**Point defects in crystals that contain boron: maximum shift of a host atom, maximum atomic spin moment, defect formation energy and density of states near the Fermi level**

The table below lists the maximum shift of a host atom, maximum atomic spin moment, defect formation energy and density of states near the Fermi level of 6 point defects in crystals that contain boron, calculated with PBEsol in VASP 6.6.1.

\begin{tabular}{lrrrrrr}
\hline
crystal & crystal structure & defect & max. shift of a host atom (Å) & max. spin moment of an atom (μB) & defect formation energy (eV) & DOS within 0.4 eV of the Fermi level (states/eV per atom) \\
\hline
FeCo2NiB4 & Amm2 & B vacancy (next to 2 B, 3 Co, 2 Fe and 2 Ni), cell of 23 atoms & 0.081 & 0.60 & 1.40 & 0.637 \\
CeB6 & Pm-3m & Ce vacancy, cell of 27 atoms & 0.009 & 0.64 & 1.18 & 0.533 \\
Fe3CoB4 & Amm2 & C interstitial, cell of 25 atoms & 0.231 & 0.81 & 3.00 & 0.636 \\
FeNiB2 & Amm2 & Fe-on-Ni antisite, cell of 24 atoms & 0.063 & 0.86 & -0.38 & 0.474 \\
MnB2 & P6/mmm & N interstitial, cell of 25 atoms & 0.254 & 2.05 & 4.87 & 0.452 \\
Mg2MnB6 & C2/m & H interstitial, cell of 28 atoms & 0.117 & 2.18 & 0.78 & 0.318 \\
\hline
\end{tabular}

Crystals with a larger maximum atomic spin moment mostly have a lower density of states near the Fermi level. This does not hold for the C interstitial in Fe3CoB4 and the Ce vacancy in CeB6. The maximum atomic spin moment of the C interstitial in Fe3CoB4 is larger (0.81 μB against 0.64 μB), while its density of states near the Fermi level is higher (0.636 states/eV per atom against 0.533 states/eV per atom). The maximum atomic spin moment ranges from 0.60 μB for the B vacancy in FeCo2NiB4 to 2.18 μB for the H interstitial in Mg2MnB6. The 3 crystals that contain iron have a mean maximum atomic spin moment of 0.76 μB, while the others average 1.62 μB. Each defect is neutral, and its energy is given for atoms exchanged with the pure elements.